# Density, mean nearest-neighbour distance and formation energy of crystals that contain nickel

Each row gives density, mean nearest-neighbour distance and formation energy for one of 20 crystals that contain nickel. The numbers were calculated with SevenNet-0, using SevenNet.

| crystal | structure | density (g/cm³) | mean nearest-neighbour distance (Å) | formation energy (eV/atom) |
|---|---|---|---|---|
| CoNiSi4 | Fd-3m | 4.86 | 2.32 | -0.4386 |
| LiNi | CsCl type | 5.08 | 2.41 | 0.0921 |
| NiAgPCl | R3m | 5.91 | 2.35 | -0.2361 |
| MnFe2NiB4 | Pm | 6.92 | 1.95 | -0.3803 |
| Fe3NiB4 | Pm | 7.05 | 1.94 | -0.3863 |
| CoNiSiGe | Pmn2_1 | 7.18 | 2.33 | -0.4179 |
| ZrNi | CsCl type | 7.49 | 2.78 | -0.3383 |
| Ni3SnPbS2 | R-3m | 7.74 | 2.36 | -0.3635 |
| Al4Ni3Pt | Cmmm | 7.82 | 2.51 | -0.7356 |
| ZnNi3C | Pm-3m | 7.90 | 2.04 | -0.0931 |
| VNi3 | I4/mmm | 8.44 | 2.51 | -0.2549 |
| NiPtRu2Si4 | Pm | 8.56 | 2.42 | -0.6291 |
| Ni2Cu3 | P4/mmm | 8.96 | 2.51 | 0.0227 |
| In4Ni5Cu3 | P3m1 | 9.16 | 2.59 | -0.0341 |
| NiIrSi2 | Pmc2_1 | 9.55 | 2.36 | -0.6368 |
| NiPd2Sn | Pmmn | 10.47 | 2.77 | -0.3822 |
| In2NiCu2Au | P3m1 | 10.76 | 2.65 | -0.0408 |
| HfNi2Sb | Heusler | 11.22 | 2.72 | -0.3965 |
| ThNi2 | cubic Laves | 11.87 | 2.73 | -0.4044 |
| TaNi3 | Pmmn | 12.01 | 2.53 | -0.3759 |

The density tends to follow the mean nearest-neighbour distance. Higher values of one mostly come with higher values of the other. Compare ZrNi (mean nearest-neighbour distance 2.78 Å, density 7.49 g/cm³) with NiIrSi2 (mean nearest-neighbour distance 2.36 Å, density 9.55 g/cm³). Here the crystal with the larger mean nearest-neighbour distance has the lower density. The tendency also fails for LiNi and ZnNi3C. LiNi has a larger mean nearest-neighbour distance than ZnNi3C (2.41 Å vs. 2.04 Å). Its density, however, is lower than that of ZnNi3C (5.08 g/cm³ vs. 7.90 g/cm³). LiNi and NiPtRu2Si4 have nearly the same mean nearest-neighbour distance, 2.41 Å and 2.42 Å. Their density differs clearly: 5.08 g/cm³ against 8.56 g/cm³. The mean nearest-neighbour distance ranges from 1.94 Å for Fe3NiB4 to 2.78 Å for ZrNi.